Results for crystals of three elements: effective electron mass and effective hole mass

The following table contains calculated effective electron mass and effective hole mass for 7 crystals of three elements. The calculations were done with PBE in GPAW. Prior to these calculations, the crystal structures were relaxed with PBEsol. The mean atomic mass follows from the formula alone and is not a result of the calculations.

| crystal | structure | electron mass (mₑ) | mean atomic mass (u) | hole mass (mₑ) |
|---|---|---|---|---|
| TiSiO4 | P321 | 2.0 | 23.32 | 1.475 |
| TiTe2O6 | P2_1/c | 1.3 | 44.34 | 2.206 |
| ScInN2 | Pmmn | 0.9 | 46.95 | 0.575 |
| InB3N4 | P-43m | 0.9 | 25.41 | 1.012 |
| SiGeO4 | P2_1 | 0.6 | 27.45 | 2.662 |
| Ba3Te2Se | P3m1 | 0.5 | 124.36 | 0.879 |
| Cd2SeS | P-4m2 | 0.1 | 83.96 | 0.221 |

There is a general tendency for the mean atomic mass to be lower when the effective electron mass is larger. This does not hold for TiTe2O6 and InB3N4. Although the effective electron mass of TiTe2O6 is larger (1.3 mₑ compared with 0.9 mₑ), its mean atomic mass of 44.34 u is higher than the 25.41 u of InB3N4. The smallest effective electron mass in this set is that of Cd2SeS (0.1 mₑ), and the largest is that of TiSiO4 (2.0 mₑ). I find a mean effective electron mass of 1.3 mₑ for the 3 crystals that contain oxygen, and 0.6 mₑ for the rest.